# Refractive index at 193 nm, extinction coefficient at 589 nm and band gap across crystals of three elements

I ran TASK calculations in VASP 6.6.1 for 8 crystals of three elements. The table gives their refractive index at 193 nm, extinction coefficient at 589 nm and band gap. The geometries come from an earlier relaxation with r2SCAN. That is not the method behind the values here. Mean atomic mass needs no calculation here. The formula alone gives it.

| crystal | structure | refractive index at 193 nm | extinction coefficient at 589 nm | band gap (eV) | mean atomic mass (u) |
|---|---|---|---|---|---|
| Ta2ZnO6 | P4_2/mnm | 2.3 | 0.000 | 4.01 | 58 |
| BaSnO3 | cubic perovskite | 2.2 | 0.000 | 2.25 | 61 |
| PbTiO3 | cubic perovskite | 2.6 | 0.000 | 2.41 | 61 |
| LaSO | Cmce | 2.3 | 0.000 | 2.29 | 62 |
| Si3Sn3P8 | Pm | 1.7 | 0.722 | 0.00 | 49 |
| CaNbO3 | R-3c | 2.4 | 0.902 | 0.00 | 36 |
| SrNbO3 | R-3c | 2.3 | 1.181 | 0.00 | 46 |
| TiPbSe3 | cubic perovskite | 0.9 | 3.389 | 0.00 | 98 |

Crystals with a larger band gap mostly have a lower extinction coefficient at 589 nm. It is a tendency, not a strict rule.